Crystals of space group F-43m: elastic constant C11, lattice parameter a and Poisson's ratio

The table lists 8 crystals of space group F-43m together with their elastic constant C11, lattice parameter a and Poisson's ratio, as calculated with EAM in LAMMPS.

| crystal | C11 (GPa) | a (Å) | Poisson's ratio |
|---|---|---|---|
| AlCu2Mo | 106.2 | 6.1067 | 0.406 |
| ZrAg5 | 145.1 | 7.5948 | 0.346 |
| AlNiCuPt | 158.8 | 5.8754 | 0.405 |
| CoNi2Mo | 160.9 | 5.8522 | 0.393 |
| TiCoPtMo | 187.4 | 6.2160 | 0.388 |
| TiCu4Pt | 238.7 | 6.7391 | 0.323 |
| TaAlWMo | 273.6 | 6.4705 | 0.351 |
| TaNiWMo | 298.9 | 6.2563 | 0.328 |

Where the Poisson's ratio is higher, the elastic constant C11 is usually lower. The trend does not hold for CoNi2Mo compared with ZrAg5. With 0.393 against 0.346, CoNi2Mo has the higher Poisson's ratio, but its elastic constant C11 of 160.9 GPa is higher than that of ZrAg5, which is 145.1 GPa. The elastic constant C11 ranges from 106.2 GPa for AlCu2Mo up to 298.9 GPa for TaNiWMo.